### Calculated values of minimum direct gaps for crystals that contain iodine

In the table that follows, 9 crystals that contain iodine are listed together with their minimum direct gaps. These values were not measured but calculated, with HSE06@PBE in GPAW 26.7.0. All structures used here had first been relaxed with PBEsol. The mean atomic mass was derived from the formula of each crystal rather than from the calculations.

| crystal | structure | minimum direct gap (eV) | mean atomic mass (u) |
|---|---|---|---|
| NaAg3I4 | P-43m | 2.895 | 106.8 |
| Cs2RbI3 | I4/mmm | 4.861 | 122.0 |
| BaSrI2F2 | P2_1/m | 5.075 | 86.1 |
| NaIO4 | I4_1/a | 3.974 | 35.6 |
| Ag6ICl5 | Cmmm | 3.914 | 79.3 |
| SrIF | P4/nmm | 5.479 | 77.8 |
| Sn2IF3 | Cmcm | 3.179 | 70.2 |
| Mg2PI | R-3m | 2.251 | 51.6 |
| KNaAgI3 | Pmm2 | 3.441 | 91.8 |

No clear relation between the minimum direct gap and the mean atomic mass appeared in this table. The mean minimum direct gap was 4.578 eV for the 3 crystals that contain fluorine and 3.556 eV for the others.